GPAW was used with PBEsol to calculate Debye temperature, effective hole mass and elastic constant C12. The calculations cover 10 crystals that contain phosphorus. The table below gives the results.

```
crystal       structure  elastic Debye temperature (K)  hole mass (mₑ)  C12 (GPa)
KSnP             P6_3mc                         253.55           0.387       20.9
Al2InAsP2         I-4m2                         378.06           0.240       33.6
Al3SbAsP           P3m1                         367.98           0.247       42.7
Al4Sb3P           P-43m                         317.44           0.200       45.6
Al2InP3            P3m1                         414.55           0.350       52.8
Al4As3P           I-42m                         408.57           0.258       57.4
GaP         zinc blende                         424.81           0.207       63.5
Al4AsP3           I-42m                         482.46           0.315       64.2
ZrCoP      half-Heusler                         496.82           1.206      115.4
TiCoP      half-Heusler                         614.47           1.378      135.6
```

The elastic constant C12 and the Debye temperature mostly rise together. Where the elastic constant C12 is higher, the Debye temperature is usually higher too. The tendency does not hold for every pair. For Al4Sb3P, the elastic constant C12 is higher than for Al2InAsP2 (45.6 GPa and 33.6 GPa), but the Debye temperature is lower (317.44 K and 378.06 K). For TiCoP, the Debye temperature is 614.47 K. No other crystal in the table reaches this value. At the other end, KSnP has the lowest Debye temperature, 253.55 K.